The table lists the volume per atom and density of 13 crystals that contain arsenic, all calculated with PBE in VASP.

| crystal | volume per atom (Å³) | density (g/cm³) |
|---|---|---|
| AlB2As3 (Cmmm) | 16.1 | 4.7 |
| Be3BiAs (Pm-3m) | 20.7 | 5.0 |
| Si3As2 (Pm-3m) | 21.4 | 3.6 |
| Cd2As (cubic Laves) | 22.6 | 7.3 |
| GaAl3As4 (P-43m) | 23.6 | 4.0 |
| Al2GaAs3 (P1) | 23.6 | 4.1 |
| In3As (P6_3/mmc) | 25.9 | 6.7 |
| Ga2As3 (I4/mmm) | 27.4 | 4.4 |
| Y2ScAs3 (R-3m) | 29.4 | 4.2 |
| AsTe2 (P4mm) | 32.6 | 5.6 |
| As2I3 (P-3m1) | 35.1 | 5.0 |
| InSb2As3 (Fd-3m) | 36.6 | 4.4 |
| Ca4As3 (P-62m) | 37.0 | 2.5 |

The volume per atom ranges from 16.1 Å³ for AlB2As3 to 37.0 Å³ for Ca4As3. We see no clear link between the volume per atom and the density here. Density equals the mean atomic mass divided by the volume per atom. With the mass in u and the volume in Å³, we multiply by 1.6605 to get g/cm³.